What this table holds is the Debye temperature, density and formation energy of 13 crystals that contain selenium. None of it is measured: every value comes from PBE calculations run in VASP 6.6.1.

| crystal | structure | elastic Debye temperature (K) | density (g/cm³) | formation energy (eV/atom) |
|---|---|---|---|---|
| Sc4SeN3 | Pm-3m | 672.76 | 4.50 | -1.41 |
| Li8SeS3 | Pm-3m | 514.92 | 1.99 | -1.33 |
| TiPbSeO2 | P4/mmm | 356.28 | 7.20 | -1.60 |
| MgZn2Se2S | P-3m1 | 334.29 | 5.04 | -0.68 |
| Y4TeSeO4 | Cmmm | 310.18 | 5.57 | -3.03 |
| Zn4TeSe2S | P3m1 | 261.28 | 4.97 | -0.63 |
| SnPb3Se2S2 | Pmmm | 218.84 | 7.10 | -0.50 |
| Mg2Se3C2O3 | C2 | 195.60 | 2.89 | -0.96 |
| BaPb3Se4 | Pm-3m | 189.60 | 7.00 | -0.93 |
| Cd3HgSe4 | P-43m | 167.10 | 5.90 | -0.51 |
| Cd3Te2Se | P3m1 | 163.01 | 5.46 | -0.50 |
| Hg4SeS3 | P3m1 | 157.26 | 7.26 | -0.14 |
| Cs2Rb2Se3S3 | Cm | 127.23 | 3.51 | -0.82 |

Of all the crystals here, the Debye temperature is highest for Sc4SeN3 (672.76 K) and lowest for Cs2Rb2Se3S3 (127.23 K). If you sort by formation energy, the Debye temperatures tend to drop as you go, so a higher formation energy mostly goes with a lower Debye temperature. The tendency does not hold for every pair. SnPb3Se2S2 has the higher formation energy (-0.50 eV/atom against -0.82 eV/atom for Cs2Rb2Se3S3), yet its Debye temperature of 218.84 K is higher than that of Cs2Rb2Se3S3, at 127.23 K. Another exception shows up when you put Li8SeS3 next to Y4TeSeO4. The formation energy of Li8SeS3 is higher, -1.33 eV/atom to -3.03 eV/atom, while its Debye temperature is higher, 514.92 K to 310.18 K.